# Crystals that contain germanium compared by mean nearest-neighbour distance, density of states near the Fermi level and density

Here we compare mean nearest-neighbour distance, density of states near the Fermi level and density for 10 crystals that contain germanium. The values come from calculations with LDA, run in CP2K 2026.2.

```
crystal      structure  mean nearest-neighbour distance (Å)  DOS within 0.2 eV of the Fermi level (states/eV per atom)  density (g/cm³)
Ni4Si3Ge            Pm                                2.250                                                        0.3             6.91
TiVSiGe             Pm                                2.486                                                        0.6             6.01
Zr2Ti2Si3Ge         Pm                                2.516                                                        0.3             5.69
ScGaGeTe4          R3m                                2.781                                                        0.4             6.18
HgGeF6          P4/mmm                                1.909                                                        0.1             4.53
SiGe              Iba2                                2.358                                                        0.2             4.45
ZrTiSi2Ge2        F222                                2.609                                                        0.3             6.07
Co2Ni2SiGe        P3m1                                2.294                                                        0.7             8.85
MoGe           WC type                                2.536                                                        0.4             9.20
SiGe3Sn4          P3m1                                2.533                                                        0.1             5.56
```

Compare the two ends. MoGe shows the highest density, 9.20 g/cm³. SiGe shows the lowest density, 4.45 g/cm³. Look at density and density of states near the Fermi level side by side. A higher density usually comes with a higher density of states near the Fermi level. Not every crystal fits. Ni4Si3Ge has a higher density than TiVSiGe (6.91 g/cm³ against 6.01 g/cm³), but a lower density of states near the Fermi level (0.3 states/eV per atom against 0.6 states/eV per atom). Compare TiVSiGe with ZrTiSi2Ge2. Their density values, 6.01 g/cm³ and 6.07 g/cm³, nearly match. Their density of states near the Fermi level values, 0.6 states/eV per atom and 0.3 states/eV per atom, clearly do not.